# Table of longitudinal speed of sound, lattice parameter a, density and bulk modulus for crystals with the rock-salt structure

Calculated longitudinal speed of sound, lattice parameter a, density and bulk modulus are given below for 10 crystals with the rock-salt structure. All values were obtained with SCAN using VASP 6.6.1.

| crystal | longitudinal speed of sound (km/s) | a (Å) | density (g/cm³) | bulk modulus (GPa) |
|---|---|---|---|---|
| KI | 2.68 | 7.0583 | 3.1 | 13.38 |
| RbF | 3.63 | 5.6114 | 3.9 | 32.32 |
| CsF | 3.03 | 5.9896 | 4.7 | 27.76 |
| VC | 10.67 | 4.1440 | 5.9 | 336.79 |
| SnSe | 3.99 | 6.0014 | 6.1 | 53.84 |
| SnTe | 3.60 | 6.3400 | 6.4 | 43.83 |
| ZrN | 8.07 | 4.5849 | 7.3 | 265.52 |
| PbTe | 3.13 | 6.4996 | 8.1 | 43.57 |
| PbSe | 3.39 | 6.1490 | 8.2 | 54.09 |
| HfN | 6.06 | 4.4974 | 14.1 | 291.62 |

Where the bulk modulus is higher, the longitudinal speed of sound is usually higher too, although the relation is not strict. Compare PbSe and RbF: the bulk modulus is higher for PbSe (54.09 GPa as opposed to 32.32 GPa), yet the longitudinal speed of sound of PbSe is lower, at 3.39 km/s against 3.63 km/s. The highest longitudinal speed of sound here belongs to VC (10.67 km/s), and the lowest to KI (2.68 km/s).